Below are the minimum direct gap and formation energy of 10 crystals of space group Cm. They were calculated, not measured. The method was r2SCAN+D3(BJ), and the program was GPAW 26.7.0. Limitation: the calculations say nothing about whether the crystals can be made. Some exist only on paper.

```
crystal      minimum direct gap (eV)  formation energy (eV/atom)
Hf3Te2Se3S                      0.45                      -1.419
ZnCdBr2Cl2                      3.98                      -1.281
Al4Se3S                         1.85                      -0.872
Bi3SbTe5S                       0.47                      -0.248
Bi3SbTe4S2                      0.55                      -0.286
As2Te2S                         0.51                      -0.004
Hf2TiSe3S3                      0.55                      -1.630
Mo4Se5S3                        1.57                      -0.875
Al8Te2Se3S3                     1.58                      -0.771
BiSbS3                          1.23                      -0.392
```

As2Te2S has the highest formation energy of the table, -0.004 eV/atom. Hf2TiSe3S3 has the lowest, -1.630 eV/atom. A crystal's minimum direct gap gives no clear hint of its formation energy in this set. Split the table into the 5 crystals that contain selenium and the others. The mean formation energy is -1.113 eV/atom in the first group. It is -0.442 eV/atom in the second.